Crystals that contain zinc: Young's modulus, transverse speed of sound and mean nearest-neighbour distance

For 8 crystals that contain zinc, the Young's modulus, transverse speed of sound and mean nearest-neighbour distance were computed at the PBEsol level in GPAW and are listed here.

```
crystal	Young's modulus (GPa)	transverse speed of sound (km/s)	mean nearest-neighbour distance (Å)
ZnO (P4_2/mnm)	92.23	2.46	1.939
ZnBeGeSnP4 (I-4)	124.00	3.49	2.272
Zn2AlAgS4 (I-42m)	74.78	2.61	2.309
MgZn4S5 (I-4)	78.75	2.82	2.333
MgZn2SeS2 (I-4m2)	68.46	2.58	2.374
ZnCd3S4 (P-43m)	56.81	2.10	2.405
MgZn2Se3 (Imm2)	59.74	2.21	2.459
ZnCdHgTe3 (Imm2)	44.74	1.60	2.723
```

ZnBeGeSnP4 came out with the highest transverse speed of sound, 3.49 km/s, while ZnCdHgTe3 had the lowest transverse speed of sound, 1.60 km/s. On the whole, the transverse speed of sound tended to be higher where the Young's modulus was higher. ZnO and Zn2AlAgS4 went against the tendency. The Young's modulus was higher for ZnO (92.23 GPa) than for Zn2AlAgS4 (74.78 GPa), while the transverse speed of sound of ZnO (2.46 km/s) was lower than that of Zn2AlAgS4 (2.61 km/s).